Calculated distance to the site's neighbours and maximum gap near the Fermi level for point defects in crystals that contain oxygen

This table records the distance to the site's neighbours and maximum gap near the Fermi level obtained for 10 point defects in crystals that contain oxygen. All values were calculated with PBEsol+D3 in SIESTA 5.4.2.

| crystal | crystal structure | defect | mean distance to neighbours (Å) | max. gap near the Fermi level (eV) |
|---|---|---|---|---|
| SiO2 | I-42d | Al-doped, +1% biaxial strain in the (001) plane, cell of 24 atoms | 1.7545 | 6.3 |
| LiO | P6_3/mmc | K-doped, cell of 32 atoms | 2.2771 | 1.9 |
| MgZnO2 | Pmn2_1 | 12.5% Al, +2% biaxial strain in the (001) plane | 1.8197 | 1.8 |
| Si2GeSnO8 | Cmm2 | 12.5% H | 2.0396 | 1.0 |
| SrCaAu4O8 | I-4 | 12.5% Cl | 2.3647 | 1.0 |
| Ba2PbO4 | I4/mmm | 5% Cl | 2.5689 | 0.9 |
| AlInCdO4 | Imma | Sb-doped, cell of 28 atoms | 2.2102 | 0.9 |
| MgZn4O5 | I-4m2 | 25% Al | 1.8414 | 0.8 |
| Bi2SeO2 | I4/mmm | 10% Ga | 1.9287 | 0.5 |
| ZnO | wurtzite | 25% N | 1.9450 | 0.4 |

Comparing distance to the site's neighbours with maximum gap near the Fermi level for these crystals gave no clear tendency in either direction.